Listed here are 15 point defects in crystals that contain tellurium with their outward shift of the neighbours and defect formation energy, calculated at the PBEsol level using GPAW.

| crystal | crystal structure | defect | mean outward shift of neighbours (Å) | defect formation energy (eV) |
|---|---|---|---|---|
| ZnSnTeC | R3m | Te-on-Zn antisite, cell of 28 atoms | 0.8 | 2.73 |
| Zr2GaBiTe2 | P-4m2 | Ga-on-Te antisite, cell of 24 atoms | 0.0 | 1.52 |
| RhTe2 | Pa-3 | Rh-on-Te antisite, cell of 24 atoms | −0.1 | 3.44 |
| InTe | rock salt | In vacancy, cell of 31 atoms | 0.0 | 0.48 |
| BiSb3Te2Se4 | – | Se vacancy (site 3 of 4), sheet, cell of 19 atoms | −0.1 | 1.30 |
| Cd4TeSe3 | P-43m | Se vacancy, cell of 31 atoms | 0.0 | 2.64 |
| LiInTe2 | P3m1 | In-on-Te antisite (next to 3 In and 1 Li), cell of 36 atoms | 0.1 | 1.75 |
| TeSe5 | P1 | Se vacancy (site 1 of 5), cell of 29 atoms | 0.0 | 0.92 |
| AgAuTe4 | P2/c | Ag-on-Au antisite, cell of 24 atoms | 0.0 | 0.32 |
| CdTe | wurtzite | Te-on-Cd antisite, cell of 36 atoms | 0.2 | 1.53 |
| MnBi2Te4 | – | Mn-on-Bi antisite, sheet, cell of 28 atoms | −0.3 | 0.79 |
| BaSrGa4Te8 | C2 | Te vacancy (site 2 of 4), cell of 27 atoms | −0.3 | 1.79 |
| GeSb2Te3S | – | Sb-on-S antisite, sheet, cell of 28 atoms | 0.1 | 1.15 |
| GeBiSbTe4 | – | Bi-on-Te antisite (next to 3 Bi), sheet, cell of 28 atoms | −0.1 | 0.72 |
| Bi2Te3 | – | Bi vacancy, sheet, cell of 34 atoms | −0.4 | 2.86 |

No clear trend links the outward shifts of the neighbours in the table to the defect formation energies. Among these crystals, the defect formation energy reaches its maximum of 3.44 eV for the Rh-on-Te antisite in RhTe2 and its minimum of 0.32 eV for the Ag-on-Au antisite in AgAuTe4.